Below are 7 films with (100) faces. Their ionisation energy and band gap come from PBE calculations carried out in Quantum ESPRESSO. Before these calculations, the crystal structures had been relaxed with LDA.

\begin{tabular}{lrrrr}
\hline
crystal & crystal structure & film & ionisation energy (eV) & band gap (eV) \\
\hline
ZrO2(100) & P4\_2/nmc & 8.9 Å & 5.018 & 3.093 \\
TiSnO4(100) & I-4m2 & 7.6 Å & 7.038 & 2.909 \\
HfO2(100) & P4\_2/nmc & 5.3 Å & 4.405 & 2.453 \\
B3PN2(100) & Imm2 & 8.3 Å & 5.931 & 1.633 \\
HfGeO4(100) & Cmmm & 12.9 Å & 7.875 & 1.426 \\
ZnGeN2(100) & Pna2\_1 & 13.5 Å & 5.371 & 1.115 \\
Sc2GeTe2Se2(100) & Imm2 & 5.6 Å & 4.535 & 0.484 \\
\hline
\end{tabular}

Among these crystals, Sc2GeTe2Se2(100) has the smallest band gap, 0.484 eV, while that of ZrO2(100) is largest, 3.093 eV. Knowing the band gap of a crystal in this table says little about its ionisation energy. Of the crystals listed, 3 contain germanium. Their mean band gap is 1.008 eV, compared with 2.522 eV for the others.